This table collects Debye temperature, density and lattice parameter b for 10 crystals of space group Pm that contain germanium, all obtained from PET-OMat-S calculations in UPET 0.3.1.

```
crystal      elastic Debye temperature (K)  density (g/cm³)   b (Å)
Pd2Ru2Si3Ge                          442.1              8.1  3.1441
Ni3RuSi2Ge2                          440.7              7.5  3.1604
CoNi2Si2Ge                           430.2              7.0  3.1748
Co3PdSi3Ge                           460.4              7.1  3.1887
Co2NiPdGe4                           349.0              8.4  3.4241
Pt2Ir2Si3Ge                          327.9             12.7  3.5850
PdPt3Si2Ge2                          281.8             11.6  3.6207
CoPt3Si2Ge2                          310.5             11.6  3.6326
Pt8Si3Ge                             214.2             15.6  3.6771
Pd3PtIr2Ge3                          238.9             13.3  3.7305
```

Pd3PtIr2Ge3 has the largest lattice parameter b in the table, 3.7305 Å, and Pd2Ru2Si3Ge the smallest, 3.1441 Å. The lattice parameter b and the Debye temperature tend to move in opposite directions. Where the lattice parameter b is larger, the Debye temperature is mostly lower. Co3PdSi3Ge departs from the tendency relative to Ni3RuSi2Ge2: a larger lattice parameter b (3.1887 Å against 3.1604 Å) with a higher Debye temperature (460.4 K against 440.7 K). For the 5 crystals that contain platinum, the mean lattice parameter b is 3.6492 Å, compared with 3.2184 Å for the others.